Density of states near the Fermi level and defect formation energy of molybdenum vacancies in crystals that contain nitrogen

Here you find 11 molybdenum vacancies in crystals that contain nitrogen, each with its density of states near the Fermi level and defect formation energy. These numbers come from PBEsol calculations run in VASP.

```
crystal    crystal structure                                                                defect  DOS within 0.4 eV of the Fermi level (states/eV per atom)  defect formation energy (eV)
YMo4N5                P4/mmm                                          Mo vacancy, cell of 29 atoms                                                      0.533                           1.8
CrMoCN                 P-6m2                                          Mo vacancy, cell of 31 atoms                                                      0.381                           3.1
CrMo3N4                P-6m2                            Mo vacancy (site 1 of 2), cell of 31 atoms                                                      0.508                           1.6
W2MoN3                 P-6m2  Mo vacancy, +2% biaxial strain in the (0001) plane, cell of 23 atoms                                                      0.458                          -0.9
WMo7N8                    Cm                            Mo vacancy (site 5 of 5), cell of 31 atoms                                                      0.420                           1.2
Nb2Mo2CN3               P3m1                            Mo vacancy (next to 6 N), cell of 31 atoms                                                      0.363                           3.4
TaMoN2                 P-3m1                                          Mo vacancy, cell of 35 atoms                                                      0.330                           1.3
TaWMoN3                   R3                                          Mo vacancy, cell of 23 atoms                                                      0.269                          -1.0
WMoN2                   Pmm2                            Mo vacancy (site 1 of 2), cell of 31 atoms                                                      0.453                          -0.5
TiNb2MoN4               P2/m                                          Mo vacancy, cell of 31 atoms                                                      0.380                           2.2
HfMoN2                   P-6                            Mo vacancy (3-fold site), cell of 35 atoms                                                      0.273                           4.0
```

The Mo vacancy in YMo4N5 has the highest density of states near the Fermi level of all entries (0.533 states/eV per atom), while the Mo vacancy in TaWMoN3 has the lowest (0.269 states/eV per atom). The defect formation energy does not follow the density of states near the Fermi level in any clear way in this set. Compare the Mo vacancy in TaWMoN3 and the Mo vacancy in HfMoN2: with a density of states near the Fermi level of 0.269 states/eV per atom and 0.273 states/eV per atom, they are very close, yet the defect formation energy is -1.0 eV for one and 4.0 eV for the other. The defects are neutral, and their energies are given for atoms exchanged with the pure elements.